# Table of computed effective electron mass and band gap for crystals of three elements

The table lists the effective electron mass and band gap of 7 crystals of three elements. We calculate all values with PBEsol+SOC in GPAW 26.7.0. A preceding relaxation with PBE provides the crystal structures used here.

```
crystal  structure  electron mass (mₑ)  band gap (eV)
KAlF4        I-4m2               0.591            6.3
In2SeS      Pmn2_1               0.324            1.1
Ga4As3P       Amm2               0.027            0.3
Al4As3P       Amm2               0.302            1.1
Ga3AsP2       Imm2               0.068            1.0
GaBP2          R3m               0.317            0.4
KScF4        I-4m2               2.121            6.1
```

- Of all entries, KScF4 shows the largest effective electron mass, at 2.121 mₑ, while Ga4As3P shows the smallest effective electron mass, at 0.027 mₑ.
- A larger band gap mostly goes with a larger effective electron mass in this set.
- The trend does not hold for KAlF4 and KScF4. Although the band gap of KAlF4 is larger (6.3 eV against 6.1 eV), its effective electron mass is smaller (0.591 mₑ against 2.121 mₑ).
- Averaged over the 4 crystals that contain phosphorus, the effective electron mass is 0.178 mₑ. The other crystals give a mean of 1.012 mₑ.